Crystals that contain silicon: elastic constant C33 and elastic constant C12

This table gives elastic constant C33 and elastic constant C12 for 17 crystals that contain silicon, all values calculated with r2SCAN in VASP.

```
crystal     structure  C33 (GPa)  C12 (GPa)
Co3IrSi4           R3        433      173.6
Co3PtSi4           R3        388      173.1
TiTaSi2        P4/mmm        336      160.5
TiWSiC3          P3m1        407      140.3
AlSiCN           P3m1        460      119.6
NbSiAs         P4/nmm        320       89.8
TaSi2          P6_422        492       75.7
NbSi2          P6_422        470       68.2
Si7Ge           I-42m        164       60.0
MgSiAs2         I-42d         78       46.2
Au2HgSiTe4      I-42m         61       44.0
Cu2HgSiTe4      I-42m         71       41.9
Si3Pb           P-4m2        115       24.5
Si2Sn           I-4m2        123       24.5
SiGe2Pb         P-4m2         94       22.8
Sr6SiGeO2      P4/mmm        112       22.2
SiSn3           P-4m2         83       20.8
```

The elastic constant C33 broadly follows the elastic constant C12: crystals whose elastic constant C12 is higher mostly have a higher elastic constant C33. Although the elastic constant C12 of Co3PtSi4 is higher than that of TaSi2 (173.1 GPa against 75.7 GPa), its elastic constant C33 is lower (388 GPa against 492 GPa). The elastic constant C12 averages 35.0 GPa among the 3 crystals that contain germanium and 85.9 GPa among the rest.